**Crystals that contain ruthenium: calculated bulk modulus, heat capacity at 300 K, density and Young's modulus**

This memo covers 10 crystals that contain ruthenium. Their bulk modulus, heat capacity at 300 K, density and Young's modulus come from PBEsol calculations run in VASP 6.6.1 and are given in the table that follows.

| crystal | structure | bulk modulus (GPa) | isobaric heat capacity at 300 K (J/(K·mol of atoms)) | density (g/cm³) | Young's modulus (GPa) |
|---|---|---|---|---|---|
| Sr2RuH6 | Fm-3m | 52.59 | 12.78 | 4.40 | 82.75 |
| RuO2 | rutile | 285.21 | 18.41 | 7.16 | 261.73 |
| Al8RuOs3 | Immm | 196.51 | 21.69 | 8.93 | 349.40 |
| LaYRu4Si4 | Cmmm | 151.36 | 22.58 | 7.36 | 205.47 |
| Al3PtRhRu | P4mm | 213.57 | 22.85 | 9.86 | 260.02 |
| Al2RuOs | P4/mmm | 237.97 | 22.94 | 10.76 | 310.18 |
| RuSe2 | Pnnm | 149.69 | 23.08 | 7.98 | 221.32 |
| CaRu2As2 | I4/mmm | 114.98 | 23.79 | 7.35 | 158.05 |
| Sc2CuRu | P4/mmm | 127.99 | 24.22 | 6.54 | 147.64 |
| ScRu | CsCl type | 157.59 | 24.26 | 7.62 | 154.62 |

- The highest Young's modulus in the table belongs to Al8RuOs3, and the lowest Young's modulus belongs to Sr2RuH6.
- The table shows a positive tendency between Young's modulus and bulk modulus. A higher Young's modulus mostly comes with a higher bulk modulus.
- Al8RuOs3 and RuO2 go against this tendency. The Young's modulus of Al8RuOs3 (349.40 GPa) is higher than that of RuO2 (261.73 GPa), yet its bulk modulus (196.51 GPa) is lower than the bulk modulus of RuO2 (285.21 GPa).
- RuSe2 and ScRu are a further exception. The Young's modulus is higher for RuSe2 (221.32 GPa) than for ScRu (154.62 GPa), but the bulk modulus does not follow, since 149.69 GPa for RuSe2 is lower than 157.59 GPa for ScRu.
- Splitting the table by whether the crystals contain aluminium gives a mean Young's modulus of 306.53 GPa for those 3 crystals and 175.94 GPa for the rest.